With optB88-vdW in SIESTA, the minimum direct gap, ionisation energy and electron affinity were calculated for 9 films that contain gallium. The table collects the results. For the crystal structures, a prior relaxation with PBE was used.

| crystal | crystal structure | film | minimum direct gap (eV) | ionisation energy (eV) | electron affinity (eV) |
|---|---|---|---|---|---|
| GaInAs2(11-20) | P3m1 | 4.2 Å | 1.8 | 5.5 | 3.668 |
| Al2Ga3P5(11-20) | R3m | 7.8 Å | 1.7 | 5.6 | 4.230 |
| ScAlGaN3(010) | Imm2 | 8.8 Å | 2.0 | 4.7 | 2.719 |
| LiGaSe2(11-20) | R3m | 10.1 Å | 1.0 | 5.7 | 4.654 |
| AlGaInP3(010) | Imm2 | 4.0 Å | 1.7 | 5.6 | 3.850 |
| NaGaSe2(101) | I4/mcm | 7.4 Å | 2.0 | 5.4 | 3.432 |
| Ga2SbAs(11-20) | R3m | 6.4 Å | 0.5 | 4.9 | 4.630 |
| GaN(10-10) | wurtzite | 5.6 Å | 2.0 | 5.9 | 4.060 |
| BaLaGaO4(100) | I4mm | 4.0 Å | 2.7 | 4.3 | 1.623 |

On the whole, minimum direct gap and electron affinity move in opposite directions: where the minimum direct gap is larger, the electron affinity tends to be smaller. For GaN(10-10) and GaInAs2(11-20) the tendency is reversed: minimum direct gap 2.0 eV against 1.8 eV, electron affinity 4.060 eV against 3.668 eV, so GaN(10-10) has the larger minimum direct gap but the larger electron affinity.